## Crystals that contain hafnium: band gap and effective electron mass

I ran revPBE calculations in GPAW 26.7.0 on 8 crystals that contain hafnium to get their band gap and effective electron mass. The table gives the results. The geometries come from an earlier relaxation with PBE. Unlike the other columns, the mean atomic mass needs no calculation, since the formula fixes it. With revPBE, the calculated band gaps usually come out smaller than the measured values.

| crystal | structure | band gap (eV) | electron mass (mₑ) | mean atomic mass (u) |
|---|---|---|---|---|
| Ba4ZrHf2TiO12 | I4mm | 2.68 | 0.769 | 61.87 |
| HfTiS4 | P-4m2 | 0.31 | 0.153 | 59.10 |
| Zr3HfS8 | I-42m | 0.92 | 0.279 | 59.05 |
| ZrHf2SnO8 | I-42m | 3.57 | 0.910 | 57.91 |
| HfSiC2 | P3m1 | 1.12 | 0.746 | 57.65 |
| HfGeO4 | P-4m2 | 1.01 | 0.247 | 52.52 |
| HfTiO4 | Pc | 2.89 | 2.059 | 48.39 |
| SrHfAl2O6 | R32 | 3.73 | 0.643 | 41.61 |

Of all entries, SrHfAl2O6 comes out with the largest band gap (3.73 eV), while HfTiS4 has the smallest (0.31 eV). On the whole, the band gap is larger where the effective electron mass is larger.

Compare Ba4ZrHf2TiO12 with SrHfAl2O6: the first has the larger effective electron mass (0.769 mₑ against 0.643 mₑ) and still the smaller band gap (2.68 eV against 3.73 eV). I get a mean band gap of 2.78 eV for the 5 crystals that contain oxygen and 0.78 eV for the remaining ones.